Calculated band gap, Fermi velocity, density and mean nearest-neighbour distance of crystals that contain aluminium

Below are PBE values of band gap, Fermi velocity, density and mean nearest-neighbour distance for 7 crystals that contain aluminium, all calculated with ABINIT 10.8.3.

| crystal | structure | band gap (eV) | mean Fermi velocity (×10⁵ m/s) | density (g/cm³) | mean nearest-neighbour distance (Å) |
|---|---|---|---|---|---|
| AlInHg | half-Heusler | 0.000 | 10.916 | 7.5 | 2.9059 |
| ZrAl3 | Cu3Au type | 0.000 | 7.057 | 4.1 | 2.9014 |
| TaAl | P-3m1 | 0.000 | 4.183 | 9.9 | 2.8298 |
| TaAl2 | fluorite | 0.000 | 3.590 | 6.4 | 2.7120 |
| TiAl2 | fluorite | 0.000 | 4.076 | 2.8 | 2.6881 |
| AlCo | NiAs type | 0.000 | 3.429 | 5.8 | 2.4907 |
| AlCoNiIr | F-43m | 0.000 | 2.493 | 11.2 | 2.5324 |

In most cases, the larger the mean nearest-neighbour distance, the higher the Fermi velocity. The trend does not hold for TaAl2 and TiAl2, among others: TaAl2 has the larger mean nearest-neighbour distance of the two (2.7120 Å against 2.6881 Å) but a lower Fermi velocity (3.590 ×10⁵ m/s against 4.076 ×10⁵ m/s).

Volumes from PBE tend to be slightly above measured values, which makes the densities slightly too low.